For 9 point defects in crystals that contain selenium, the distance to the site's neighbours and change in volume per atom were calculated with SevenNet-0+D3(BJ) using SevenNet 0.13.0, and the table gives the results.

```
crystal     crystal structure                                               defect  mean distance to neighbours (Å)  change in volume (%)
InSe                 P6_3/mmc                           Na-doped, cell of 32 atoms                             3.09                  0.80
Cu2ZnSnSe4                I-4                                               10% Cd                             2.64                  1.98
Ga4In4Se7S                 Pm                                               25% Pb                             2.76                  3.96
MoSe2                     R3m  4.17% Cl, −0.75% biaxial strain in the (0001) plane                             2.52                  0.28
ZnGa2Se4                  I-4        25% Ge, +3% biaxial strain in the (001) plane                             2.47                  0.26
Cd2SeS                     Pm                            P-doped, cell of 32 atoms                             2.48                 -0.39
ZrSnSe2S2                P3m1                                             12.5% As                             2.64                  1.64
ZnSe2                    Pa-3                            S-doped, cell of 24 atoms                             2.49                 -0.98
Sn2SeS3                  P3m1                                                25% P                             2.62                 -1.80
```

- In most pairs, the crystal with the larger distance to the site's neighbours also has the larger change in volume per atom.
- Sn2SeS3 with 25% P and ZnGa2Se4 with 25% Ge run against this tendency: Sn2SeS3 with 25% P has the larger distance to the site's neighbours (2.62 Å against 2.47 Å), yet its change in volume per atom is smaller, -1.80 % against 0.26 %.
- The distance to the site's neighbours barely differs between Cu2ZnSnSe4 with 10% Cd (2.64 Å) and Sn2SeS3 with 25% P (2.62 Å), while the change in volume per atom does: 1.98 % against -1.80 %.
- The change in volume per atom ranges from -1.80 % for Sn2SeS3 with 25% P to 3.96 % for Ga4In4Se7S with 25% Pb.